Calculated distance to the site's neighbours, change in volume per atom and density of states near the Fermi level for point defects in crystals that contain germanium

In this exercise we look at 8 point defects in crystals that contain germanium. For each one, the distance to the site's neighbours, change in volume per atom and density of states near the Fermi level were calculated with PBEsol, using the unnamed plane-wave code.

```
crystal,crystal structure,defect,mean distance to neighbours (Å),change in volume (%),DOS within 0.4 eV of the Fermi level (states/eV per atom)
Cu3Ge,P6_3/mmc,"Li-doped, cell of 24 atoms",2.5883,0.05,0.27
Ti3WSi2Ge2,Pm,"Zn-doped, cell of 32 atoms",2.7524,0.11,0.59
W5Si6Ge4,Cm,"As-doped, cell of 30 atoms",2.6681,0.22,0.20
NiPdGe,P4/nmm,25% Fe,2.5938,0.22,0.51
GeSn3C2,P3m1,12.5% N,2.2652,0.89,0.25
Ti5Ge3,P6_3/mcm,"Zr-doped, cell of 32 atoms",3.0527,1.07,0.72
Ge,diamond,"Cd-doped, cell of 32 atoms",2.5524,1.24,0.18
TaGe2,P6_222,"In-doped, cell of 27 atoms",2.8361,1.45,0.32
```

In most rows, the density of states near the Fermi level is higher when the distance to the site's neighbours is larger. This is a tendency rather than a strict rule. An exception appears with As-doped W5Si6Ge4 and Li-doped Cu3Ge. Although As-doped W5Si6Ge4 has the larger distance to the site's neighbours (2.6681 Å against 2.5883 Å), its density of states near the Fermi level of 0.20 states/eV per atom is lower than the 0.27 states/eV per atom of Li-doped Cu3Ge. A useful pair to look at is Li-doped Cu3Ge and NiPdGe with 25% Fe. With a distance to the site's neighbours of 2.5883 Å and 2.5938 Å they are close, yet the density of states near the Fermi level is 0.27 states/eV per atom for Li-doped Cu3Ge and 0.51 states/eV per atom for NiPdGe with 25% Fe. Of all the crystals listed, Zr-doped Ti5Ge3 has the highest density of states near the Fermi level, 0.72 states/eV per atom, while Cd-doped Ge has the lowest, 0.18 states/eV per atom.